# Computed density and maximum zone-centre phonon frequency without LO shift for crystals of space group I4/mmm

The following table summarizes the density and maximum zone-centre phonon frequency without LO shift of 19 crystals of space group I4/mmm, as calculated with SevenNet 0.13.0 at the SevenNet-l3i5 level.

| crystal | density (g/cm³) | max. phonon at Γ, no LO shift (cm⁻¹) |
|---|---|---|
| MgSc2O4 | 3.75 | 870.8 |
| SiPb2O4 | 8.76 | 641.9 |
| La2CoO4 | 6.84 | 577.0 |
| Ce2AuO4 | 8.72 | 532.4 |
| VPb2O4 | 8.84 | 508.8 |
| ZrPb2O4 | 8.29 | 507.7 |
| Mg4Sb2O | 4.35 | 494.2 |
| Li4CuF5 | 3.22 | 476.2 |
| CeAl4 | 4.05 | 401.2 |
| Ca5Se4O | 3.62 | 382.7 |
| CaPd2Si2 | 5.79 | 377.6 |
| ThTc2Si2 | 8.96 | 339.4 |
| Zn2Cd3S5 | 5.40 | 272.1 |
| Al10CuPt4 | 7.14 | 256.9 |
| CaPd2As2 | 6.86 | 237.8 |
| BaTiSb2 | 5.69 | 234.3 |
| AlPd7 | 10.55 | 219.5 |
| Ag3W | 12.08 | 174.8 |
| In4Ni | 7.61 | 126.7 |

No consistent trend linking the maximum zone-centre phonon frequency without LO shift to the density can be identified from the values listed. The highest density in the table is found for Ag3W (12.08 g/cm³), and the lowest for Li4CuF5 (3.22 g/cm³). Nearly the same density is calculated for La2CoO4 (6.84 g/cm³) and CaPd2As2 (6.86 g/cm³), while the values of the maximum zone-centre phonon frequency without LO shift, 577.0 cm⁻¹ and 237.8 cm⁻¹, are clearly different.